Mean nearest-neighbour distance and surface energy across films with (100) faces

The following table collects calculated values of the mean nearest-neighbour distance and surface energy for 15 films with (100) faces. Each value was obtained with r2SCAN, as implemented in the unnamed code.

```
crystal          crystal structure    film  mean nearest-neighbour distance (Å)  surface energy (J/m²)
TaMo(100)                     Cmmm  11.3 Å                               2.6817                   3.48
TaNbP2(100)                   Imm2   9.9 Å                               2.4738                   2.86
WSiGe(100)                    I4mm   4.9 Å                               2.5034                   2.27
LaRu2As2(100)               I4/mmm   8.4 Å                               2.5381                   1.42
CaPdBN(100)                 P4/nmm   5.6 Å                               1.8181                   1.40
RhP2(100)                   P2_1/c  15.8 Å                               2.2302                   1.18
La2InNi2(100)               P4/mbm  11.3 Å                               2.6842                   1.12
Ba2ZrO4(100)                I4/mmm   6.3 Å                               2.2369                   1.04
KLaTiO4(100)                P4/nmm   3.8 Å                               2.0636                   0.79
CuAg2Sn(100)                Pmn2_1   4.6 Å                               2.7468                   0.75
MgFeF4(100)                   Cmmm  13.3 Å                               1.9665                   0.70
Cu2GeS3(100)                  Imm2   5.6 Å                               2.2119                   0.46
In(100)                     I4/mmm  13.4 Å                               3.2754                   0.41
GaIn4Sb5(100)                I-4m2   4.6 Å                               2.7458                   0.39
Ag2HgSiTe4(100)              I-42m  12.6 Å                               2.6057                   0.35
```

The surface energy does not follow the mean nearest-neighbour distance in any evident way. The surface energy ranges from 0.35 J/m² for Ag2HgSiTe4(100) to 3.48 J/m² for TaMo(100).